## Crystals that contain carbon: exciton binding energy and refractive index at 589 nm with excitons

What follows is a table of 16 crystals that contain carbon together with their exciton binding energy and refractive index at 589 nm with excitons. The values are not measured but calculated, using G0W0+BSE as implemented in VASP. The crystal structures used here had been relaxed beforehand with HSE06+D3. Unlike the other columns, the mean atomic mass requires no calculation of this kind, since it is fixed by the formula alone.

```
crystal    structure  binding energy of the lowest direct exciton (eV)  mean atomic mass (u)  refractive index at 589 nm, with excitons
AuCN             R3m                                             0.864                  74.3                                       2.01
Se2C            Pbcn                                             1.961                  56.7                                       1.96
AgCN             R3m                                             1.162                  44.6                                       1.81
RuC3Br2O3       C2/m                                             1.693                  38.3                                       1.83
SeCO             R3m                                             3.780                  35.7                                       1.62
CuCN             R3m                                             1.205                  29.9                                       2.07
CS2             Pbcn                                             2.852                  25.4                                       1.76
CS2           rutile                                             2.869                  25.4                                       1.76
TeH4CN2         Pnma                                             1.186                  21.5                                       1.90
CF4             C2/c                                             3.626                  17.6                                       1.30
H4SeCN2       Pmc2_1                                             1.244                  15.4                                       1.80
CO2           rutile                                             4.880                  14.7                                       1.43
CO2             Pbcn                                             4.584                  14.7                                       1.41
H4CSN2        Pmc2_1                                             1.660                   9.5                                       1.76
H4CN2O          Pnma                                             2.671                   7.5                                       1.61
H4CN2O       P-42_1m                                             2.462                   7.5                                       1.60
```

Comparing the exciton binding energy with the refractive index at 589 nm with excitons, one finds that a larger exciton binding energy goes with a lower refractive index at 589 nm with excitons in most of the table. A departure from this tendency is seen for Se2C and AgCN. Of the two, Se2C has the larger exciton binding energy, 1.961 eV compared with 1.162 eV, whereas its refractive index at 589 nm with excitons, 1.96, is higher than the 1.81 of AgCN. The exciton binding energies range from 0.864 eV for AuCN up to 4.880 eV for CO2 (rutile).